Crystals of space group Pmm2 that contain molybdenum: calculated volume per atom and density of states near the Fermi level

The table below lists the volume per atom and density of states near the Fermi level of 9 crystals of space group Pmm2 that contain molybdenum, which I calculated with PBEsol in GPAW 26.7.0. I derived the mean atomic mass from each formula. It is not an output of the calculations.

```
crystal    mean atomic mass (u)  volume per atom (Å³)  DOS within 0.2 eV of the Fermi level (states/eV per atom)
TiMoN2                       43                 9.604                                                        0.1
CrMoN2                       44                 8.914                                                        0.6
NbMoSiC                      57                13.309                                                        0.5
TiCu6Mo                      66                12.484                                                        0.4
ScGa2Mo                      70                16.747                                                        0.7
TaMoC2                       75                10.734                                                        0.6
Ta2ReMoP4                    96                14.694                                                        0.5
MoSnPbC                     108                20.911                                                        0.6
PtRhMo2                     122                14.651                                                        0.9
```

Of all entries, MoSnPbC shows the largest volume per atom (20.911 Å³), while CrMoN2 shows the smallest volume per atom (8.914 Å³). Crystals with a larger volume per atom tend to have a higher mean atomic mass as well, though not in every case. Not every crystal fits. Compared with TaMoC2, NbMoSiC has a larger volume per atom (13.309 Å³ versus 10.734 Å³) but a lower mean atomic mass (57 u versus 75 u).